This table collects 8 crystals that contain phosphorus. Their degrees of spin polarisation near the Fermi level were calculated with GPAW at the PBE level. Before these calculations, the crystal structures had been relaxed with PBEsol. No calculation was needed for the mean atomic mass, because it is set by the formula of each crystal.

```
crystal      structure  mean atomic mass (u)  degree of spin polarisation (%)
LaCoP3            C2/m                  58.2                              1.2
MnCrAsP           P3m1                  53.2                              6.3
Fe2Sb2P3Cl3       Pmm2                  55.4                             31.9
Mn2PI             P3m1                  66.9                             39.0
V2Sb2P3Cl3        Pmm2                  54.5                             46.5
Ni2PCl            P3m1                  46.0                             49.5
GaFe2P            P2_1                  53.1                             62.6
MnNiP            P-62m                  48.2                             64.7
```

The degree of spin polarisation near the Fermi level mostly runs against the mean atomic mass: when the mean atomic mass is higher, the degree of spin polarisation near the Fermi level is usually lower. The trend does not hold for Mn2PI and MnCrAsP. Mn2PI has a higher mean atomic mass than MnCrAsP (66.9 u and 53.2 u). Its degree of spin polarisation near the Fermi level of 39.0 % is still higher than the 6.3 % of MnCrAsP. The degree of spin polarisation near the Fermi level spans from 1.2 % for LaCoP3 up to 64.7 % for MnNiP. For MnCrAsP and GaFe2P the mean atomic mass is almost the same (53.2 u versus 53.1 u), yet the degree of spin polarisation near the Fermi level of MnCrAsP is 6.3 % and that of GaFe2P is 62.6 %.